Gap between filled and empty levels and maximum atomic spin moment calculated for point defects in crystals that contain oxygen

Calculated values of the gap between filled and empty levels and maximum atomic spin moment for 10 point defects in crystals that contain oxygen are summarized below. The calculations used DD-PBE0 as implemented in VASP. Relaxation of the crystal structures had been carried out earlier, with r2SCAN.

```
crystal,crystal structure,defect,gap between filled and empty levels (eV),max. spin moment of an atom (μB)
Pt2Bi2O7,Fd-3m,"Cr-doped, cell of 44 atoms",0.000,2.53
Ni2SiO4,spinel,12.5% C,1.228,1.68
WSnO5,C2,"Al-doped, cell of 28 atoms",1.939,0.73
WO3,P2_1/c,"Ti-doped, cell of 32 atoms",1.988,0.68
CaO,rock salt,"Si-doped, cell of 32 atoms",0.000,0.54
HfO2,Pca2_1,"H-doped, cell of 24 atoms",1.522,0.19
Zr3TiO8,I-42m,"Bi-doped, cell of 24 atoms",1.119,0.19
ZnO,rock salt,"Zn vacancy, cell of 31 atoms",0.000,0.13
AlAgSiO4,I-4,"B-doped, cell of 35 atoms",1.314,0.12
Sr3AlO4F,I4/mcm,"K-doped, cell of 36 atoms",0.000,0.10
```

No systematic connection between the maximum atomic spin moment and the gap between filled and empty levels is apparent in these results. The values of the maximum atomic spin moment span a range between K-doped Sr3AlO4F, at 0.10 μB, and Cr-doped Pt2Bi2O7, at 2.53 μB.